Below are 15 crystals that contain scandium. Their elastic constant C11 and formation energy were computed at the PET-OMat-S level with UPET.

| crystal | C11 (GPa) | formation energy (eV/atom) |
|---|---|---|
| Sc2CuSiN4 (P-6m2) | 177 | −0.75 |
| ScAlAs2 (P4/mmm) | 144 | −0.70 |
| Sc3BePS4 (P-43m) | 83 | −1.35 |
| LuSc3N (Pm-3m) | 90 | −0.56 |
| ScTaInC (P-6m2) | 233 | −0.56 |
| YSc3AlN5 (R3m) | 367 | −1.70 |
| Sc3GaN4 (R-3m) | 384 | −1.47 |
| ScTlS2 (R-3m) | 91 | −1.38 |
| ScAlCdPt (F-43m) | 95 | −0.54 |
| YScInN3 (P3m1) | 316 | −1.13 |
| NaScInHg (P4/nmm) | 80 | −0.25 |
| ScP (rock salt) | 207 | −1.50 |
| YScPb (I4/mmm) | 83 | −0.48 |
| Sc3AlN4 (R-3m) | 400 | −1.74 |
| Sc5In2N7 (I-4m2) | 210 | −1.18 |

The elastic constant C11 and the formation energy are roughly opposed here. A higher elastic constant C11 generally comes with a lower formation energy. An example against the trend is ScTaInC compared with ScTlS2. With 233 GPa against 91 GPa, ScTaInC has the higher elastic constant C11. Its formation energy, however, is higher: −0.56 eV/atom against −1.38 eV/atom.